The minimum direct gaps of crystals that contain magnesium from calculation

The calculations used PBEsol as implemented in FLEUR MaX-R8.1. They were carried out for 11 crystals that contain magnesium. The table gives the resulting minimum direct gaps. The calculations used structures relaxed earlier with r2SCAN. The column of mean atomic mass was not calculated. It is derived from each formula.

```
crystal    structure  mean atomic mass (u)  minimum direct gap (eV)
MgCdTe2        P-4m2                  98.0                     1.35
MgSe             R3m                  51.6                     2.53
MgO         wurtzite                  20.2                     3.45
CaMg2Sb2       P-3m1                  66.4                     1.46
NaMgP         P4/nmm                  26.1                     1.59
Mg5Se4S         Immm                  46.9                     1.78
MgHfO3           R-3                  50.2                     5.00
BaMg2Sb2       P-3m1                  85.9                     1.42
Mg2GeSnP4        I-4                  45.5                     1.49
SrMg2As2       P-3m1                  57.2                     1.47
SrMg2Sb2       P-3m1                  76.0                     1.55
```

Where the minimum direct gap is larger, the mean atomic mass is mostly lower. Compare MgSe with Mg2GeSnP4. MgSe has the larger minimum direct gap of the two, 2.53 eV against 1.49 eV. Its mean atomic mass is still higher, 51.6 u against 45.5 u. This pair is an exception. A further exception involves MgHfO3 and NaMgP. The minimum direct gap is 5.00 eV for MgHfO3 and 1.59 eV for NaMgP. So MgHfO3 has the larger minimum direct gap. Its mean atomic mass of 50.2 u is nevertheless higher than the 26.1 u of NaMgP. Down the group, the minimum direct gap neither rises nor falls all the way: CaMg2Sb2 1.46 eV, SrMg2Sb2 1.55 eV, BaMg2Sb2 1.42 eV.